For this table we calculated the lattice parameter a and density of 13 crystals with the cubic Laves structure, using LDA as implemented in VASP 6.6.1. The mean atomic mass is not a calculated result. It follows directly from the formula.

| crystal | mean atomic mass (u) | a (Å) | density (g/cm³) |
|---|---|---|---|
| LaMg2 | 62.51 | 8.541 | 4.00 |
| Ti2Co | 51.56 | 6.867 | 6.35 |
| CaNi2 | 52.49 | 6.968 | 6.18 |
| NaPt2 | 137.72 | 7.418 | 13.44 |
| HfZn2 | 103.08 | 7.151 | 11.23 |
| HfV2 | 93.46 | 7.135 | 10.26 |
| ScB2 | 22.19 | 6.024 | 4.04 |
| MgCu2 | 50.47 | 6.833 | 6.31 |
| SrPd2 | 100.15 | 7.694 | 8.76 |
| YZn2 | 73.22 | 7.502 | 6.91 |
| TiCo2 | 55.24 | 6.484 | 8.07 |
| LaRu2 | 113.68 | 7.548 | 10.53 |
| HfMo2 | 123.46 | 7.447 | 11.91 |

At the upper end of the lattice parameter a range is LaMg2, with 8.541 Å. At the lower end is ScB2, with 6.024 Å. On the whole, lattice parameter a and mean atomic mass rise together here: a larger lattice parameter a usually comes with a higher mean atomic mass. One exception is LaMg2. Its lattice parameter a is larger than that of NaPt2 (8.541 Å against 7.418 Å), yet its mean atomic mass is lower (62.51 u against 137.72 u).